Calculated minimum optical phonon frequency, lattice parameter a and minimum direct gap for crystals of space group I4/mmm that contain oxygen

The table below lists the minimum optical phonon frequency, lattice parameter a and minimum direct gap of 7 crystals of space group I4/mmm that contain oxygen, which I calculated with r2SCAN in VASP.

```
crystal  min. optical phonon at Γ (cm⁻¹)  a (Å)  minimum direct gap (eV)
Mg2CdO3                            139.5   3.15                    3.202
Sr4As2O                             53.8   4.86                    1.613
Sr2SiO4                            149.7   3.71                    5.142
Ca4Sb2O                             79.5   4.70                    1.540
Cd2SiO4                            104.2   3.52                    2.554
SrO2                               113.4   3.55                    3.494
Y2TeO2                              66.4   3.93                    2.768
```

In terms of minimum optical phonon frequency, Sr2SiO4 was at the top with 149.7 cm⁻¹ and Sr4As2O at the bottom with 53.8 cm⁻¹. Crystals with a higher minimum optical phonon frequency mostly had a larger minimum direct gap as well. One exception was Mg2CdO3: its minimum optical phonon frequency was higher than that of SrO2 (139.5 cm⁻¹ against 113.4 cm⁻¹), yet its minimum direct gap was smaller (3.202 eV against 3.494 eV).